# Nitrogen vacancies: maximum shift of a host atom, outward shift of the neighbours and defect formation energy

For 8 nitrogen vacancies, the maximum shift of a host atom, outward shift of the neighbours and defect formation energy were calculated with PET-OMAD-S, using UPET 0.3.1, and the results are collected in the table.

```
crystal,crystal structure,defect,max. shift of a host atom (Å),mean outward shift of neighbours (Å),defect formation energy (eV)
ZrHf4N5,I4/m,"N vacancy (next to 5 Hf and 1 Zr), cell of 29 atoms",0.03,0.01,3.32
WN,WC type,"N vacancy, +1% biaxial strain in the (0001) plane, cell of 35 atoms",0.04,-0.04,0.00
HfTaN2,P-6m2,"N vacancy, cell of 35 atoms",0.04,-0.01,2.74
Ti2AlN,Cmcm,"N vacancy, −0.5% biaxial strain in the (10-10) plane, cell of 31 atoms",0.05,0.04,4.99
ScN,I4/mmm,"N vacancy, −3% biaxial strain in the (001) plane, cell of 31 atoms",0.09,0.07,3.87
YSc5N6,C2/m,"N vacancy (next to 5 Sc and 1 Y), cell of 35 atoms",0.11,0.09,3.69
HfTi3CN3,P4/mmm,"N vacancy (next to 6 Ti), cell of 31 atoms",0.12,0.11,2.89
CrMoN2,P3m1,"N vacancy (site 4 of 4), cell of 31 atoms",0.13,0.04,1.79
```

In most pairs of crystals, the one with the larger outward shift of the neighbours also has the larger maximum shift of a host atom. The N vacancy in YSc5N6 and the N vacancy in CrMoN2 go against this tendency: the N vacancy in YSc5N6 has the larger outward shift of the neighbours (0.09 Å against 0.04 Å), yet its maximum shift of a host atom is smaller, 0.11 Å against 0.13 Å. Of all crystals in the table, the N vacancy in CrMoN2 has the largest maximum shift of a host atom, at 0.13 Å, and the N vacancy in ZrHf4N5 the smallest, at 0.03 Å. All defects considered here are neutral. Their energies refer to atoms exchanged with the pure elements.